**Point defects in crystals that contain antimony and their calculated outward shift of the neighbours and maximum shift of a host atom**

For 9 point defects in crystals that contain antimony, the outward shift of the neighbours and maximum shift of a host atom were calculated with PBEsol, using VASP 6.6.1. The results are given in the table below.

| crystal | crystal structure | defect | mean outward shift of neighbours (Å) | max. shift of a host atom (Å) |
|---|---|---|---|---|
| KCdSb | P4/nmm | Sb-on-Cd antisite, cell of 24 atoms | 0.06 | 0.118 |
| Rb2Ca2SbAs | P4mm | As-on-Sb antisite, +1.5% biaxial strain in the (001) plane, cell of 24 atoms | −0.07 | 0.237 |
| Al2Ga2Sb3As | Pm | Ga-on-Sb antisite (site 1 of 3), cell of 32 atoms | −0.14 | 0.228 |
| Sb4Te3Se3 | P-1 | Se vacancy (3-fold site), cell of 29 atoms | −0.15 | 0.579 |
| Mn2Cu2SbAs | P4mm | As-on-Sb antisite, cell of 24 atoms | −0.10 | 0.144 |
| Al4Sb3P | P-42m | Al vacancy, −1% biaxial strain in the (001) plane, cell of 31 atoms | −0.30 | 0.476 |
| AlIn2SbP2 | P3m1 | Sb-on-P antisite (site 4 of 4), cell of 36 atoms | 0.19 | 0.203 |
| Na3Sb | Cmcm | Sb vacancy, −1.2% biaxial strain in the (11-20) plane, cell of 31 atoms | 0.03 | 0.255 |
| Al5GaSb6 | Pm | Sb vacancy (site 3 of 6), cell of 23 atoms | −0.25 | 0.806 |

The largest outward shift of the neighbours in the table belongs to the Sb-on-P antisite in AlIn2SbP2, at 0.19 Å, and the smallest to the Al vacancy in Al4Sb3P, at −0.30 Å. In most cases, the crystals with a larger maximum shift of a host atom are those with a smaller outward shift of the neighbours. The tendency does not hold for every pair. For the Sb vacancy in Na3Sb, the maximum shift of a host atom is larger than for the Ga-on-Sb antisite in Al2Ga2Sb3As (0.255 Å and 0.228 Å), but the outward shift of the neighbours is larger (0.03 Å and −0.14 Å).